**Calculated volume per atom, band gap, density and formation energy of crystals that contain oxygen**

The table below lists the volume per atom, band gap, density and formation energy of 11 crystals that contain oxygen, all of which were calculated with r2SCAN in VASP 6.6.1.

| crystal | structure | volume per atom (Å³) | band gap (eV) | density (g/cm³) | formation energy (eV/atom) |
|---|---|---|---|---|---|
| KHf2BiO6 | P4/mmm | 13.65 | 2.67 | 8.5 | -2.9017 |
| HfSi2GeO8 | Immm | 9.36 | 3.28 | 6.4 | -2.7498 |
| Sr4As2O | I4/mmm | 27.57 | 1.54 | 4.4 | -1.8655 |
| AlGaO3 | R3c | 9.07 | 4.74 | 5.3 | -2.7294 |
| TaFeO4 | C2/m | 12.83 | 1.24 | 6.5 | -2.5006 |
| Hf3GeO8 | P2/m | 11.64 | 3.18 | 8.7 | -3.3403 |
| GePbCO | P3m1 | 16.52 | 0.00 | 7.7 | 0.3902 |
| ZrHfGeO6 | P3m1 | 10.24 | 2.71 | 7.9 | -2.8673 |
| TaNb2WO8 | Cmm2 | 11.67 | 0.00 | 8.0 | -2.6184 |
| Ti2O | CdI2 type | 12.15 | 0.00 | 5.1 | -2.0097 |
| HfIn2Cu2SnO8 | Imm2 | 12.84 | 0.00 | 7.2 | -1.7591 |

Crystals with a larger band gap tend to have a lower formation energy, although this is a general tendency and not a strict rule. One exception can be seen when comparing Sr4As2O with TaNb2WO8. Although Sr4As2O has the larger band gap (1.54 eV against 0.00 eV), its formation energy of -1.8655 eV/atom is higher than that of TaNb2WO8, which is -2.6184 eV/atom.

Whether all of these crystals can be made is not something these calculations can show, and some of them are purely hypothetical.